## A table of elastic constant C44, elastic constant C33 and minimum optical phonon frequency for crystals of space group P-3m1

For 10 crystals of space group P-3m1, we calculated the elastic constant C44, elastic constant C33 and minimum optical phonon frequency using PET-OMat-S as implemented in UPET, and the results are collected here.

```json
[
  {"crystal": "Ni2Ag3", "C44 (GPa)": 25, "C33 (GPa)": 192.0, "min. optical phonon at Γ (cm⁻¹)": 71.3},
  {"crystal": "In2CuAu", "C44 (GPa)": 26, "C33 (GPa)": 131.1, "min. optical phonon at Γ (cm⁻¹)": 84.4},
  {"crystal": "BaSnP2O8", "C44 (GPa)": 35, "C33 (GPa)": 77.8, "min. optical phonon at Γ (cm⁻¹)": -110.2},
  {"crystal": "Ti3MoGe2", "C44 (GPa)": 37, "C33 (GPa)": 359.3, "min. optical phonon at Γ (cm⁻¹)": 109.5},
  {"crystal": "Mg4CdSnO6", "C44 (GPa)": 45, "C33 (GPa)": 279.5, "min. optical phonon at Γ (cm⁻¹)": -57.4},
  {"crystal": "Hf4Cr2CN", "C44 (GPa)": 60, "C33 (GPa)": 259.2, "min. optical phonon at Γ (cm⁻¹)": 39.5},
  {"crystal": "ZrCo2Si6", "C44 (GPa)": 86, "C33 (GPa)": 250.8, "min. optical phonon at Γ (cm⁻¹)": 112.9},
  {"crystal": "ZrV2N3", "C44 (GPa)": 155, "C33 (GPa)": 399.4, "min. optical phonon at Γ (cm⁻¹)": 124.9},
  {"crystal": "Hf2TiC3", "C44 (GPa)": 170, "C33 (GPa)": 433.4, "min. optical phonon at Γ (cm⁻¹)": 116.9},
  {"crystal": "Ti2RuC2N", "C44 (GPa)": 171, "C33 (GPa)": 385.6, "min. optical phonon at Γ (cm⁻¹)": 112.1}
]
```

Crystals with a higher minimum optical phonon frequency tend to have a higher elastic constant C33 as well. The trend does not hold for In2CuAu and Mg4CdSnO6. Although In2CuAu has the higher minimum optical phonon frequency (84.4 cm⁻¹ versus -57.4 cm⁻¹), its elastic constant C33 of 131.1 GPa is lower than the 279.5 GPa of Mg4CdSnO6. The mean minimum optical phonon frequency comes to 112.8 cm⁻¹ across the 3 crystals that contain titanium, and to 37.9 cm⁻¹ across the others. The phonon frequencies are listed below, with imaginary frequencies given as negative values. Any such value shows that the structure is not stable in this form.